This table holds work function and density of states near the Fermi level for 11 films with (010) faces. The values come from LDA calculations run in SIESTA 5.4.2. These calculations start from structures that had already been relaxed with PBE.

| crystal | crystal structure | film | work function (eV) | DOS within 0.2 eV of the Fermi level (states/eV per atom) |
|---|---|---|---|---|
| TaWO4(010) | Cmmm | 14.2 Å | 5.30 | 0.505 |
| CoReP(010) | Pnma | 5.7 Å | 5.23 | 1.162 |
| NiPtGe2(010) | P2_1/m | 3.6 Å | 5.04 | 0.521 |
| NiPtSi2(010) | Pmc2_1 | 11.7 Å | 4.86 | 0.514 |
| TiPtSi2(010) | Pmc2_1 | 14.0 Å | 4.79 | 0.628 |
| TiVSi4(010) | P2_1/m | 5.3 Å | 4.60 | 0.591 |
| Ta3CN2(010) | Amm2 | 13.8 Å | 4.54 | 0.376 |
| TaWMo(010) | Fmm2 | 11.5 Å | 4.52 | 0.719 |
| CoNiGe2(010) | Pmc2_1 | 11.9 Å | 4.44 | 0.413 |
| Hf4CN(010) | Cmmm | 7.6 Å | 3.02 | 0.874 |
| ZrHfWN3(010) | Imm2 | 6.7 Å | 2.91 | 0.500 |

We see no clear relation between the work function and the density of states near the Fermi level here. Ta3CN2(010) and TaWMo(010) have nearly the same work function (4.54 eV and 4.52 eV) but clearly different densities of states near the Fermi level: 0.376 states/eV per atom and 0.719 states/eV per atom.